## Effective hole mass and estimated Vickers hardness across crystals of three elements

Below are 11 crystals of three elements with their effective hole mass and estimated Vickers hardness, each calculated with r2SCAN using the unnamed plane-wave code.

| crystal | structure | hole mass (mₑ) | estimated Vickers hardness (GPa) |
|---|---|---|---|
| Ga3AlN4 | Pm | 0.63 | 17.9 |
| AlIn5N6 | P31m | 0.24 | 9.9 |
| Si4GeSn | P3m1 | 0.17 | 8.3 |
| Si2Ge3Sn | Cmc2_1 | 0.14 | 8.0 |
| Al4As3P | Pm | 0.35 | 6.9 |
| Si6GeSn5 | P31m | 0.13 | 6.7 |
| Si9GeSn2 | Fmm2 | 0.24 | 6.5 |
| Ga5InAs6 | P3m1 | 0.14 | 6.4 |
| Al5Sb4As | I-4 | 0.22 | 5.2 |
| In2AsP | P-4m2 | 0.10 | 4.8 |
| In3As2P | Imm2 | 0.07 | 4.6 |

Effective hole mass and estimated Vickers hardness mostly rise together here. One exception: Si9GeSn2 has a larger effective hole mass than Si2Ge3Sn (0.24 mₑ against 0.14 mₑ), while its estimated Vickers hardness is lower (6.5 GPa against 8.0 GPa). Mean estimated Vickers hardness: 5.6 GPa for the 5 crystals that contain arsenic, 9.6 GPa for the rest. The estimated Vickers hardness is highest for Ga3AlN4 (17.9 GPa) and lowest for In3As2P (4.6 GPa).